## Effective electron mass and minimum direct gap across crystals that contain oxygen

For 11 crystals that contain oxygen, the effective electron mass and minimum direct gap were computed at the LDA level with Quantum ESPRESSO. The table gives the results. The crystal structures had been relaxed with PBE before these calculations. The mean atomic mass listed here is derived from the formula rather than calculated.

```
crystal    structure  electron mass (mₑ)  minimum direct gap (eV)  mean atomic mass (u)
SiCO4         C222_1                 0.6                      6.1                    17
Mg4NbInO8        I-4                 0.4                      2.5                    31
MgZrO3        I4/mcm                 0.3                      1.9                    33
ScGa3O6        P-3m1                 0.3                      2.1                    35
Rb3NbO8        I-42m                 2.0                      2.9                    40
Na2TaNbO6         R3                 2.7                      2.7                    42
ZrHfGe2O8      I-4m2                 0.5                      4.0                    45
Ba2ZrTiO6       Amm2                 0.7                      3.1                    51
Cs3NbO8        I-42m                 1.7                      2.9                    52
PbZrO3        I4/mcm                 0.3                      2.2                    69
YBi2ClO4      P4/mmm                 0.3                      1.5                    76
```

The minimum direct gap and the effective electron mass tend to move together. Where the minimum direct gap is larger, the effective electron mass is mostly larger too. An exception appears between SiCO4 (minimum direct gap 6.1 eV, effective electron mass 0.6 mₑ) and Na2TaNbO6 (minimum direct gap 2.7 eV, effective electron mass 2.7 mₑ). The minimum direct gap is larger for SiCO4, but its effective electron mass is smaller. ZrHfGe2O8 and Rb3NbO8 do not follow the tendency either. ZrHfGe2O8 reaches the larger minimum direct gap of the two (4.0 eV against 2.9 eV), yet its effective electron mass (0.5 mₑ) is smaller than that of Rb3NbO8 (2.0 mₑ). No crystal in the table exceeds the minimum direct gap of SiCO4, and none falls below that of YBi2ClO4.